For 7 crystals of space group Im-3m, the density of states near the Fermi level, volume per atom and formation energy were calculated with PBE in CP2K. The values are given below. The column of mean atomic mass was obtained from the formula alone.

```
crystal   DOS within 0.2 eV of the Fermi level (states/eV per atom)  volume per atom (Å³)  formation energy (eV/atom)  mean atomic mass (u)
Sc4Al3Ru                                                      0.598                  18.6                       −0.51                  45.2
Ag4Pt                                                         0.269                  23.0                        0.42                 125.3
Ta4Al3Ru                                                      0.968                  16.4                        0.03                 113.2
Li4Pt                                                         0.227                  19.7                       −0.20                  44.6
Ti3AlRh4                                                      1.250                  14.7                       −0.79                  72.8
Hg4Pt                                                         0.182                  26.0                       −0.11                 199.5
Ti3AlNi4                                                      1.196                  13.3                       −0.42                  50.7
```

Where the volume per atom is larger, the density of states near the Fermi level is mostly lower. Ag4Pt and Li4Pt run against this. Ag4Pt has the larger volume per atom (23.0 Å³ against 19.7 Å³), but its density of states near the Fermi level, 0.269 states/eV per atom, is higher than the 0.227 states/eV per atom of Li4Pt. The 3 crystals that contain platinum have a mean volume per atom of 22.9 Å³, the others one of 15.8 Å³.